Arsenic-doped crystals: maximum gap near the Fermi level, change in volume per atom, distance to the site's neighbours and substitution energy

The table lists maximum gap near the Fermi level, change in volume per atom, distance to the site's neighbours and substitution energy for 9 arsenic-doped crystals, calculated with r2SCAN in VASP 6.6.1.

```
crystal	crystal structure	defect	max. gap near the Fermi level (eV)	change in volume (%)	mean distance to neighbours (Å)	substitution energy (eV)
RuS2	Pa-3	As-doped, cell of 24 atoms	0.73	1.36	2.3762	1.327
NaAlTeS	Pmm2	As-doped, cell of 32 atoms	0.29	-1.75	2.4327	0.551
AlGa3Sb4	Amm2	As-doped, cell of 32 atoms	0.38	-1.37	2.5165	-0.235
HgCdTe2	P-4m2	As-doped, cell of 32 atoms	0.26	-1.65	2.5853	1.172
CdSe	zinc blende	As-doped, cell of 32 atoms	0.88	-0.18	2.5875	2.244
TiRuTe	half-Heusler	As-doped, cell of 24 atoms	0.92	-1.28	2.5938	0.411
Cd3Se2S	Cm	As-doped, cell of 36 atoms	0.58	0.66	2.6294	2.311
SrCaO2	R-3m	As-doped, cell of 28 atoms	1.80	6.22	2.8002	7.115
Ge2TeSe	R3m	As-doped, cell of 28 atoms	0.43	-1.61	2.8399	0.488
```

The change in volume per atom is largest for As-doped SrCaO2, at 6.22 %, and smallest for As-doped NaAlTeS, at −1.75 %. Crystals with a larger maximum gap near the Fermi level mostly have a larger change in volume per atom as well. Compare As-doped TiRuTe and As-doped RuS2: the maximum gap near the Fermi level is larger for As-doped TiRuTe (0.92 eV, against 0.73 eV), but the change in volume per atom is smaller (−1.28 %, against 1.36 %).

The defects carry no charge. Atoms removed or added are exchanged with the pure elements.